### Calculated mean nearest-neighbour distance, density and maximum atomic spin moment of crystals of space group P-6

The table lists the mean nearest-neighbour distance, density and maximum atomic spin moment of 13 crystals of space group P-6, which we calculate with PBEsol in VASP.

| crystal | mean nearest-neighbour distance (Å) | density (g/cm³) | max. spin moment of an atom (μB) |
|---|---|---|---|
| HfMn5O6 | 2.04 | 7.0 | 4.17 |
| Mn3Pd3AsP2 | 2.43 | 8.2 | 3.27 |
| Ba2FeTe3 | 2.82 | 4.1 | 3.22 |
| Mn3Ni3AsP2 | 2.27 | 7.7 | 2.34 |
| Fe6SiGeSn | 2.38 | 8.1 | 2.31 |
| Y6FeCu3 | 2.77 | 5.7 | 1.50 |
| Ti2Co12P7 | 2.19 | 7.4 | 0.68 |
| Hf2Co12P7 | 2.21 | 9.1 | 0.61 |
| Ba3Sr3V2N6 | 2.17 | 4.7 | 0.31 |
| V3Ga3As8 | 2.39 | 4.9 | 0.30 |
| TiCrN2 | 1.96 | 5.8 | 0.29 |
| Nb3Co3Si2Ge | 2.43 | 8.1 | 0.26 |
| Ti3Co3Si2Ge | 2.40 | 6.5 | 0.00 |

Across the table, the maximum atomic spin moment does not follow the density in any clear way. HfMn5O6 has the largest maximum atomic spin moment in the table (4.17 μB), and Ti3Co3Si2Ge has the smallest maximum atomic spin moment (0.00 μB).

Some of these crystals exist only on paper, and calculations of this kind do not tell whether the others can be made.